## Grüneisen parameter and entropy at 298 K of crystals that contain silicon

PBEsol calculations in VASP 6.6.1 supplied the Grüneisen parameter and entropy at 298 K of the 14 crystals that contain silicon in the following table. Only the mean atomic mass is not a computed value. It is given by the formula of each crystal.

| crystal | Grüneisen parameter at 300 K | entropy at 298 K (J/(K·mol of atoms)) | mean atomic mass (u) |
|---|---|---|---|
| Pd2Si (antifluorite) | 1.990 | 30.29 | 80.31 |
| Cu2HgSiS4 (I-42m) | 0.977 | 31.59 | 60.50 |
| Ru4Si3Ge (R3) | 1.378 | 23.94 | 70.15 |
| NbPtSi (Pnma) | 2.107 | 29.93 | 105.36 |
| Ni3Si (Cu3Au type) | 2.112 | 25.19 | 51.04 |
| Ni4Si3Ge (R3) | 2.282 | 28.23 | 48.96 |
| SiGe (P-3m1) | 0.532 | 25.98 | 50.36 |
| LaCu2Si2 (Fmmm) | 1.679 | 29.89 | 64.43 |
| BaSi2 (CdI2 type) | 1.143 | 31.95 | 64.50 |
| Li4Al4Si3Ge (P-43m) | 1.129 | 21.32 | 24.38 |
| CrSi2 (P6_222) | 1.646 | 17.38 | 36.06 |
| PtSi2 (fluorite) | 1.777 | 26.86 | 83.75 |
| SiGe3 (P-4m2) | 0.683 | 28.93 | 61.49 |
| LiCu2Si (Heusler) | 1.968 | 27.00 | 40.53 |

No clear relation between the Grüneisen parameter and the mean atomic mass appears in this table. The Grüneisen parameter hardly separates Pd2Si (1.990) from LiCu2Si (1.968), yet the mean atomic mass does, at 80.31 u and 40.53 u.